**Results for films that contain silicon: density of states near the Fermi level, surface energy and mean nearest-neighbour distance**

The following table contains the calculated density of states near the Fermi level, surface energy and mean nearest-neighbour distance for 18 films that contain silicon. All values were obtained with PBEsol in VASP 6.6.1.

```
crystal        crystal structure    film  DOS within 0.2 eV of the Fermi level (states/eV per atom)  surface energy (J/m²)  mean nearest-neighbour distance (Å)
CaSi(001)                   Cmcm   7.7 Å                                                       0.48                  0.944                                2.725
HfMoSi(100)                 Pnma  10.4 Å                                                       0.64                  3.192                                2.549
W3Si5Ge(010)                  Cm   9.1 Å                                                       0.54                  2.413                                2.528
LaOs2Si2(100)             I4/mmm   8.4 Å                                                       0.76                  2.343                                2.522
LuOs2Si2(100)             I4/mmm   6.2 Å                                                       0.77                  2.652                                2.495
WMo3Si8(010)                Immm   3.9 Å                                                       1.10                  2.607                                2.486
TiNbSi4(100)                Pmma   7.1 Å                                                       0.45                  1.730                                2.463
TiTaSi4(001)                P2/c   6.2 Å                                                       0.74                  2.746                                2.454
TiMoSi2(100)              Pmn2_1   5.9 Å                                                       0.76                  2.170                                2.441
Ni3Si(111)            Cu3Au type   8.0 Å                                                       1.00                  2.240                                2.418
PdPtSi(100)                I-4m2   8.1 Å                                                       0.43                  1.533                                2.410
PtSi(100)                   Pnma  14.0 Å                                                       0.30                  1.741                                2.395
NiSi2(0001)            CdI2 type  15.9 Å                                                       0.43                  1.749                                2.362
PdSi(010)                   Pnma   3.5 Å                                                       0.49                  1.564                                2.328
NiPdSi2(100)              Pmn2_1  10.2 Å                                                       0.37                  1.789                                2.297
CoNi2Si6(110)               Immm  12.3 Å                                                       0.20                  1.419                                2.290
Ni2Si(100)                  Pnma   4.9 Å                                                       0.74                  2.113                                2.285
CoNiSi2(110)              Pmc2_1   8.2 Å                                                       0.42                  2.040                                2.225
```

Of the crystals in the table, WMo3Si8(010) had the highest density of states near the Fermi level (1.10 states/eV per atom) and CoNi2Si6(110) the lowest density of states near the Fermi level (0.20 states/eV per atom). In most cases, a higher density of states near the Fermi level was accompanied by a higher surface energy. Compared with HfMoSi(100), Ni3Si(111) had a higher density of states near the Fermi level (1.00 states/eV per atom against 0.64 states/eV per atom) but a lower surface energy (2.240 J/m² against 3.192 J/m²), contrary to the trend. An additional deviation was observed between CaSi(001) and PtSi(100). Compared with PtSi(100), CaSi(001) showed a higher density of states near the Fermi level (0.48 states/eV per atom against 0.30 states/eV per atom), while its surface energy was lower (0.944 J/m² against 1.741 J/m²). The 3 crystals that contain molybdenum had a mean density of states near the Fermi level of 0.83 states/eV per atom, compared with 0.54 states/eV per atom for the remainder.